# Minimum direct gap and ionisation energy for a set of films that contain chlorine

Using HSE06 as implemented in Quantum ESPRESSO, the minimum direct gap and ionisation energy of 7 films that contain chlorine were calculated. The results are shown below. Before these calculations, the structures were relaxed with r2SCAN.

```
crystal	crystal structure	film	minimum direct gap (eV)	ionisation energy (eV)
LiCl(110)	rock salt	5.4 Å	5.8	7.228
BaClF(100)	P4/nmm	8.7 Å	6.2	7.194
CaCl2(001)	Pnnm	4.1 Å	6.8	8.941
CdCl2(001)	Pnnm	7.8 Å	4.1	8.658
Ca3Cl2F4(111)	–	9 Å, Cl at the surface	6.9	9.557
CsAgCl2(001)	Cmcm	8.3 Å	4.1	6.413
YH2Cl(11-20)	P6/mmm	3.8 Å	4.0	6.853
```

Where the minimum direct gap is larger, the ionisation energy is mostly higher as well. Not every pair follows the pattern. For BaClF(100) and CdCl2(001), the minimum direct gaps are 6.2 eV and 4.1 eV, so BaClF(100) has the larger minimum direct gap, yet the ionisation energies are 7.194 eV and 8.658 eV, and the ionisation energy of BaClF(100) is the lower one. The ionisation energy ranges from 6.413 eV for CsAgCl2(001) to 9.557 eV for Ca3Cl2F4(111).